### Computed values of distance to the site's neighbours and change in volume per atom for point defects in crystals that contain tin

Calculated values of distance to the site's neighbours and change in volume per atom are given below for 18 point defects in crystals that contain tin. All were obtained with PET-MAD-S 1.6 using UPET.

| crystal | crystal structure | defect | mean distance to neighbours (Å) | change in volume (%) |
|---|---|---|---|---|
| SiSn | zinc blende | B-doped, cell of 32 atoms | 2.09 | -4.98 |
| Si10GeSn | Cm | 10% P | 2.34 | -1.61 |
| YSn3 | Cu3Au type | 25% Hf | 3.20 | -1.44 |
| Ta6SnPb | Pm-3 | Ge-doped, cell of 32 atoms | 2.87 | -1.40 |
| SiSnC2 | P-4m2 | 12.5% N | 2.07 | -1.20 |
| Rh3Sn2S2 | R-3m | 8.33% Fe | 2.18 | -1.16 |
| AuSn | NiAs type | 4.17% Si | 2.65 | -0.90 |
| Cu2ZnSnS4 | I-4 | Ag-doped, cell of 32 atoms | 2.47 | -0.72 |
| InAg6Sn | P4/mmm | As-doped, cell of 32 atoms | 2.95 | -0.70 |
| La6SnPb | P4/mmm | 8.33% Ca | 3.61 | -0.52 |
| HfTiNi2Sn2 | Pmn2_1 | In-doped, cell of 24 atoms | 2.83 | 0.06 |
| GaPt6Sn | P4/mmm | As-doped, cell of 32 atoms | 2.82 | 0.13 |
| LaCu2Sn2 | P4/nmm | 12.5% Sb | 2.63 | 0.17 |
| Si14GeSn | P-42m | Ga-doped, cell of 32 atoms | 2.40 | 0.54 |
| CuAg4PdSn2 | Pm | Au-doped, cell of 32 atoms | 2.96 | 0.93 |
| SiGeSn2 | R3m | 25% Sb | 2.66 | 1.67 |
| Si5GeSnC5 | Cm | In-doped, cell of 36 atoms | 2.17 | 2.56 |
| ZnSnAs2 | R3m | 25% Se | 2.65 | 4.28 |

The change in volume per atom and the distance to the site's neighbours do not appear to be related in any clear way here. Among the crystals listed, ZnSnAs2 with 25% Se has the largest change in volume per atom, at 4.28 %, and B-doped SiSn the smallest, at -4.98 %.